We ran LDA calculations in VASP on 8 crystals of four elements and collected their effective hole mass and band gap in the table below. The atomic positions and cell shapes used here were obtained earlier with rVV10. The mean atomic mass is not a calculated result. It follows directly from the formula.

```
crystal      structure  hole mass (mₑ)  mean atomic mass (u)  band gap (eV)
HfGe3Sn2O9        P4mm             1.5                  51.9            1.5
HfTi2Ge3O9        P4mm             0.7                  42.4            1.5
AlGaS2Br2         Pmm2             0.6                  53.4            1.3
MgGeSn2O4           Pm             1.1                  49.8            1.0
Ge4PbTe4S          R3m             0.3                 104.0            0.7
Ge4Sn4TeSe7         Pm             0.5                  90.4            0.6
Ge4SnTe4S          R3m             0.3                  95.2            0.6
Sn4TeSeS2           Pm             0.9                  93.2            0.5
```

Averaged over the 4 crystals that contain tellurium, the band gap is 0.6 eV, compared with 1.3 eV for the remaining ones. Crystals with a larger band gap tend to have a lower mean atomic mass, though this is a tendency and not a strict rule. An exception to watch for is Ge4PbTe4S. Its band gap of 0.7 eV is above the 0.5 eV of Sn4TeSeS2, and still its mean atomic mass (104.0 u) is higher than that of Sn4TeSeS2 (93.2 u). Band gaps calculated with LDA are usually smaller than measured ones.